Calculated outward shift of the neighbours and maximum shift of a host atom of point defects in crystals that contain tin

For 8 point defects in crystals that contain tin, the outward shift of the neighbours and maximum shift of a host atom were calculated with PBEsol using the unnamed plane-wave code. The results are collected in the following table.

\begin{tabular}{lrrrr}
\hline
crystal & crystal structure & defect & mean outward shift of neighbours (Å) & max. shift of a host atom (Å) \\
\hline
NiCuPd4Sn2 & Pmmm & Pd-on-Sn antisite, cell of 32 atoms & -0.01 & 0.060 \\
Ni3Sn & Pmmn & Ni vacancy (site 1 of 2), cell of 31 atoms & -0.02 & 0.125 \\
GeSn4Te5 & R-3m & Sn-on-Te antisite (site 2 of 3), cell of 30 atoms & -0.13 & 0.142 \\
CdSnO3 & R3c & Sn-on-Cd antisite, cell of 40 atoms & -0.14 & 0.146 \\
Si5Sn2 & R3m & Si-on-Sn antisite (site 1 of 4), cell of 42 atoms & -0.18 & 0.184 \\
Sn2SeS & R-3m & S vacancy, cell of 31 atoms & -0.09 & 0.248 \\
ScAgSn & P-62m & Sn vacancy (next to 6 Ag and 3 Sc), cell of 26 atoms & -0.30 & 0.523 \\
SiGe6Sn5 & P31m & Sn vacancy (site 1 of 2), cell of 35 atoms & -0.56 & 0.641 \\
\hline
\end{tabular}

Crystals with a larger maximum shift of a host atom tend to have a smaller outward shift of the neighbours, although the relation is not strict. The tendency does not hold for the S vacancy in Sn2SeS and the Sn-on-Cd antisite in CdSnO3: with 0.248 Å the maximum shift of a host atom of the S vacancy in Sn2SeS is larger than the 0.146 Å of the Sn-on-Cd antisite in CdSnO3, while the outward shift of the neighbours of the S vacancy in Sn2SeS, −0.09 Å, is larger than that of the Sn-on-Cd antisite in CdSnO3, −0.14 Å.